Summary of computed Poisson's ratio, minimum direct gap, estimated Vickers hardness and longitudinal speed of sound for crystals with the zinc-blende structure

The table lists the Poisson's ratio, minimum direct gap, estimated Vickers hardness and longitudinal speed of sound of 8 crystals with the zinc-blende structure, calculated with r2SCAN+D4 in VASP.

```
crystal  Poisson's ratio  minimum direct gap (eV)  estimated Vickers hardness (GPa)  longitudinal speed of sound (km/s)
InP                0.283                    1.096                                 5                                4.93
AlN                0.242                    4.968                                20                               10.95
AlP                0.264                    4.025                                 8                                8.27
GaAs               0.241                    1.044                                 7                                5.09
BN                 0.118                    9.561                                61                               16.34
GaP                0.239                    2.439                                 9                                6.40
GaSb               0.254                    0.487                                 5                                4.16
GaN                0.264                    2.192                                18                                7.52
```

In most cases, a higher longitudinal speed of sound was accompanied by a larger minimum direct gap. For GaAs and InP, the relation was reversed: GaAs had the higher longitudinal speed of sound (5.09 km/s, compared with 4.93 km/s), yet its minimum direct gap (1.044 eV) was smaller than that of InP (1.096 eV). Among these crystals, the minimum direct gap reached its maximum of 9.561 eV for BN and its minimum of 0.487 eV for GaSb. The minimum direct gap fell steadily down the group, as shown by the series AlP 4.025 eV, GaP 2.439 eV, InP 1.096 eV.